**Computed lattice parameter c and maximum zone-centre phonon frequency without LO shift for a set of crystals of space group R32**

Listed below are 10 crystals of space group R32 with their lattice parameter c and maximum zone-centre phonon frequency without LO shift, as obtained from SevenNet-l3i5+D3(BJ) calculations in SevenNet 0.13.0.

| crystal | c (Å) | max. phonon at Γ, no LO shift (cm⁻¹) |
|---|---|---|
| LaScAl2O6 | 12.84 | 750.7 |
| ZrAl2PbO6 | 12.90 | 761.8 |
| BaHfAl2O6 | 13.10 | 739.6 |
| Sc2ZrPbO6 | 13.72 | 693.2 |
| YSc2TiO6 | 13.74 | 634.2 |
| YAlO3 | 13.76 | 704.2 |
| ZrIn2PbO6 | 13.87 | 653.4 |
| YGaO3 | 14.30 | 623.4 |
| YInO3 | 15.00 | 576.3 |
| NaLiTa2S6 | 16.18 | 480.4 |

Of all entries, ZrAl2PbO6 has the highest maximum zone-centre phonon frequency without LO shift, at 761.8 cm⁻¹, and NaLiTa2S6 the lowest, at 480.4 cm⁻¹. In general, a higher maximum zone-centre phonon frequency without LO shift goes with a smaller lattice parameter c in this table, although the relation does not hold for every pair. An exception to this tendency is ZrAl2PbO6: its maximum zone-centre phonon frequency without LO shift is higher than that of LaScAl2O6 (761.8 cm⁻¹ against 750.7 cm⁻¹), yet its lattice parameter c is larger (12.90 Å against 12.84 Å).